## The minimum optical phonon frequency, Fermi velocity, electron mean free path at 300 K and density of states near the Fermi level of some crystals of the Cu3Au type

The table lists the minimum optical phonon frequency, Fermi velocity, electron mean free path at 300 K and density of states near the Fermi level of 10 crystals of the Cu3Au type. All values were calculated with r2SCAN in the unnamed plane-wave code.

\begin{tabular}{lrrrr}
\hline
crystal & min. optical phonon at Γ (cm⁻¹) & mean Fermi velocity (×10⁵ m/s) & electron mean free path at 300 K (nm) & DOS within 0.2 eV of the Fermi level (states/eV per atom) \\
\hline
NbRh3 & 148 & 5.55 & 13.2 & 0.5 \\
AgPt3 & 120 & 4.39 & 11.3 & 0.9 \\
TiNi3 & 205 & 2.24 & 37.9 & 0.4 \\
NbIr3 & 135 & 6.56 & 20.2 & 0.3 \\
ScPt3 & 121 & 4.05 & 8.7 & 0.7 \\
TiAl3 & 271 & 5.45 & 9.4 & 0.5 \\
HfIr3 & 132 & 5.16 & 9.9 & 0.6 \\
AgMo3 & 158 & 6.88 & 7.0 & 0.5 \\
LaPd3 & 94 & 7.88 & 26.0 & 0.2 \\
InPt3 & 99 & 4.15 & 5.7 & 0.7 \\
\hline
\end{tabular}

The electron mean free path at 300 K and the density of states near the Fermi level tend to move in opposite directions. A crystal with a longer electron mean free path at 300 K usually has a lower density of states near the Fermi level. AgPt3 does not fit the trend when compared with AgMo3. It has the longer electron mean free path at 300 K of the two (11.3 nm and 7.0 nm). However, its density of states near the Fermi level is higher (0.9 states/eV per atom and 0.5 states/eV per atom).